Below are the density and density of states near the Fermi level of 9 crystals of space group P4/mmm. The calculations used r2SCAN as implemented in VASP.

\begin{tabular}{lrr}
\hline
crystal & density (g/cm³) & DOS within 0.2 eV of the Fermi level (states/eV per atom) \\
\hline
BaNa2BrN & 3.613 & 0.252 \\
LaYP2 & 4.718 & 0.052 \\
Ga2TeS & 5.710 & 0.326 \\
Zr2AsN & 6.822 & 0.427 \\
LaLuSn6 & 8.083 & 0.499 \\
HfNbRu4Si4 & 8.650 & 0.549 \\
TiTa2VC4 & 10.107 & 0.392 \\
RuMo & 11.073 & 0.919 \\
Cr3Re & 11.615 & 0.991 \\
\hline
\end{tabular}

- The density of states near the Fermi level ranges from 0.052 states/eV per atom for LaYP2 to 0.991 states/eV per atom for Cr3Re.
- Crystals with a higher density of states near the Fermi level mostly have a higher density as well.
- LaLuSn6 and TiTa2VC4 go against this tendency. LaLuSn6 has the higher density of states near the Fermi level (0.499 states/eV per atom against 0.392 states/eV per atom), yet its density is lower: 8.083 g/cm³ against 10.107 g/cm³.